Calculated density and mean nearest-neighbour distance for crystals of space group P6_3/mmc

Using UPET at the PET-OMat-S level, we have calculated the density and mean nearest-neighbour distance of 10 crystals of space group P6_3/mmc, and the table below sets them side by side. The mean atomic mass listed in the table follows from the formula of each crystal and does not depend on the calculations.

| crystal | density (g/cm³) | mean nearest-neighbour distance (Å) | mean atomic mass (u) |
|---|---|---|---|
| WB2 | 12.31 | 1.9365 | 68.5 |
| VMoN2 | 7.69 | 2.1224 | 43.7 |
| PdGe | 7.20 | 2.4993 | 89.5 |
| InNi3 | 9.28 | 2.5486 | 72.7 |
| HfSi | 7.14 | 2.6326 | 103.3 |
| Zr2S | 5.83 | 2.6615 | 71.5 |
| TiAl3 | 3.35 | 2.7552 | 32.2 |
| Sc3Al | 3.08 | 3.0686 | 40.5 |
| Sc3Cd | 4.44 | 3.1628 | 61.8 |
| CsMgI3 | 4.09 | 3.1979 | 107.6 |

The density is highest for WB2, where it reaches 12.31 g/cm³, and lowest for Sc3Al, where it comes to 3.08 g/cm³. We can see a general tendency here: where the mean nearest-neighbour distance is larger, the density is mostly lower. Sc3Cd is one case that doesn't fit. Its mean nearest-neighbour distance of 3.1628 Å is larger than the 2.7552 Å of TiAl3. Its density of 4.44 g/cm³ is higher than the 3.35 g/cm³ of TiAl3.